Volume per atom and formation energy across crystals that contain boron

This table gives volume per atom and formation energy for 8 crystals that contain boron. Calculations done in UPET at the PET-MAD-S 1.6 level. Mean atomic mass is not a calculated result. It follows from the formula.

| crystal | structure | mean atomic mass (u) | volume per atom (Å³) | formation energy (eV/atom) |
|---|---|---|---|---|
| NaLiB2H8 | Amm2 | 5 | 8.802 | −0.3086 |
| AlIn2B3N6 | P31m | 31 | 9.715 | −0.3283 |
| ScGa2BN4 | Pm | 31 | 10.451 | −0.8869 |
| Sc3Al2BN6 | Amm2 | 24 | 11.189 | −1.3217 |
| B8Sb3As2P3 | P3m1 | 43 | 14.562 | 0.0427 |
| Al3B5As8 | Pm | 46 | 17.567 | 0.0722 |
| GaBAs2 | R3m | 58 | 18.007 | −0.0709 |
| InBBi2 | R3m | 136 | 27.608 | 0.5425 |

The formation energy of InBBi2 is the highest here, 0.5425 eV/atom. That of Sc3Al2BN6 is the lowest, −1.3217 eV/atom. Formation energy and mean atomic mass tend to rise together here. There are exceptions. Compare NaLiB2H8 and ScGa2BN4. NaLiB2H8 has the higher formation energy, −0.3086 eV/atom against −0.8869 eV/atom. But its mean atomic mass is lower, 5 u against 31 u. The calculations say nothing about whether each crystal can be made. Some of them exist only on paper.